### Calculated formation energy and volume per atom for crystals of space group Cm that contain lead

For 15 crystals of space group Cm that contain lead, formation energy and volume per atom were calculated with PBE in CP2K. The table sums up what came out. The average atomic mass needs no calculation of this kind, since the formula fixes it.

```
crystal,mean atomic mass (u),formation energy (eV/atom),volume per atom (Å³)
Zr2TiPb3O9,66.39,-2.4213,14.38
Si4GeSn2PbC4,56.47,0.4790,17.92
Si2SnPbAs2P2,74.23,0.0806,20.53
Si11Pb,43.01,0.1228,21.87
Si10GePb,46.72,0.1239,22.04
SiGe2PbS5,60.09,-0.2894,23.23
Si3Pb5C2,114.43,0.4531,24.41
Si3Ge4Pb,72.75,0.1745,24.41
Si4Ge6SnPb,72.84,0.1018,24.83
Si4Ge7Pb3,88.74,0.1851,26.27
SiGe2PbSe5,86.16,-0.2050,26.46
SiGe3Pb2,110.06,0.2048,29.20
Sr2Pb2As3Cl3,92.08,-1.0606,29.42
Pb2SeS,131.36,-0.5258,30.15
SiGe2PbTe5,113.17,-0.0049,32.97
```

Sorting by volume per atom mostly sorts by mean atomic mass as well: crystals with a larger volume per atom generally show a higher mean atomic mass. SiGe2PbSe5 and Si3Pb5C2 are a case where it does not hold. SiGe2PbSe5 has 26.46 Å³ for volume per atom and Si3Pb5C2 has 24.41 Å³, yet the mean atomic mass of SiGe2PbSe5 is lower, at 86.16 u against 114.43 u.

A further case is Si11Pb. With 21.87 Å³, it has the larger volume per atom compared with 14.38 Å³ for Zr2TiPb3O9, yet its mean atomic mass of 43.01 u is lower than the 66.39 u found for Zr2TiPb3O9. SiGe2PbTe5 comes out on top for volume per atom with 32.97 Å³, while Zr2TiPb3O9 sits at the bottom with 14.38 Å³.